## Values of Fermi velocity and density of states near the Fermi level for crystals of two elements

The following 20 crystals of two elements are shown with Fermi velocity and density of states near the Fermi level. The calculations used rSCAN and were run in Quantum ESPRESSO. All calculations start from structures relaxed with r2SCAN. The mean atomic mass is fixed by the formula. It is not an output of the calculations.

```
crystal            mean Fermi velocity (×10⁵ m/s)  DOS within 0.2 eV of the Fermi level (states/eV per atom)  mean atomic mass (u)
RbO (zinc blende)                           0.614                                                        4.8                 50.73
KS (P6_3/mmc)                               0.701                                                        3.3                 35.58
CsO2 (I4/mmm)                               0.937                                                        2.3                 54.97
KS (rock salt)                              1.106                                                        3.6                 35.58
RuSi (NiAs type)                            2.355                                                        0.5                 64.58
Pd3Pt (P-6m2)                               2.604                                                        2.1                128.59
AlCo (CsCl type)                            3.756                                                        0.4                 42.96
TiRh (P4/mmm)                               3.765                                                        1.1                 75.39
TiMo (CsCl type)                            4.256                                                        1.7                 71.91
TaP (WC type)                               4.277                                                        0.2                105.96
TiAg (P4/nmm)                               4.788                                                        0.4                 77.87
BaSi2 (CdI2 type)                           5.695                                                        0.3                 64.50
YS (zinc blende)                            5.767                                                        0.5                 60.48
TaAl (P4/mmm)                               5.906                                                        0.4                103.97
PtS (zinc blende)                           6.204                                                        0.9                113.57
WMo (CsCl type)                             6.549                                                        0.5                139.90
Al2Pt (I4/mmm)                             10.038                                                        0.2                 83.01
PtS (rock salt)                            11.076                                                        0.5                113.57
BP (NiAs type)                             11.354                                                        0.3                 20.89
BP (rock salt)                             11.960                                                        0.3                 20.89
```

Where the Fermi velocity is higher, the density of states near the Fermi level is mostly lower. PtS (rock salt) and TaP go against this. The Fermi velocity of PtS (rock salt) is higher, 11.076 ×10⁵ m/s against 4.277 ×10⁵ m/s. Yet its density of states near the Fermi level is higher, 0.5 states/eV per atom against 0.2 states/eV per atom.